**Calculated values of band gaps for crystals that contain aluminium**

The table lists the band gaps of 14 crystals that contain aluminium, which we calculate with MS2 in GPAW 26.7.0. These calculations start from structures that we relax beforehand with PBE. We add the mean atomic mass from the formula. It is not a result of the calculations.

```
crystal	structure	mean atomic mass (u)	band gap (eV)
Al2GaBN4	Aem2	24	3.26
AlP	wurtzite	29	2.41
GaAlN2	Cm	31	3.08
YAlO3	cubic perovskite	33	3.16
AlGa2N3	R3	35	2.58
Al2GaInN4	Pm	37	1.68
AlGa2As2P	Imm2	58	1.60
AlInAs2	P-4m2	73	0.96
Al3GaSb4	P-43m	80	0.74
AlCuTe2	I-42d	86	1.42
Al2Pb	Immm	87	0.00
AlAg3	Cu3Au type	88	0.00
TaAlCoRu	P4mm	92	0.00
AlAgTe2	I-42d	98	1.46
```

AlCuTe2 and Al2Pb have nearly the same mean atomic mass (86 u and 87 u), but clearly different values of band gap: 1.42 eV and 0.00 eV. Sorting the rows by mean atomic mass shows that the band gap mostly drops along the way, so a higher mean atomic mass tends to mean a smaller band gap. AlAgTe2 and Al3GaSb4 go against this tendency. The mean atomic mass of AlAgTe2 is higher (98 u against 80 u), yet its band gap is larger (1.46 eV against 0.74 eV).